Here are 6 crystals of space group P2/m that contain oxygen, with their lattice parameter b, lattice parameter a and band gap as calculated with revPBE using SIESTA.

| crystal | b (Å) | a (Å) | band gap (eV) |
|---|---|---|---|
| Si3GeO8 | 2.7685 | 4.32 | 3.015 |
| Si3SnO8 | 2.8593 | 4.37 | 2.261 |
| HfSi3O8 | 2.8500 | 4.39 | 1.778 |
| TiSi3O8 | 2.7642 | 4.36 | 1.178 |
| ScInCu2O4 | 3.3290 | 5.80 | 1.171 |
| Ti3NbO8 | 2.9961 | 4.73 | 0.000 |

Where the band gap is larger, the lattice parameter a is mostly smaller. Not every pair fits. With a band gap of 2.261 eV, Si3SnO8 is ahead of TiSi3O8 at 1.178 eV, but its lattice parameter a of 4.37 Å is larger than the 4.36 Å of TiSi3O8. Looking at band gap alone, Si3GeO8 leads with 3.015 eV, and Ti3NbO8 trails with 0.000 eV. Calculations with revPBE generally underestimate band gaps compared with measurement.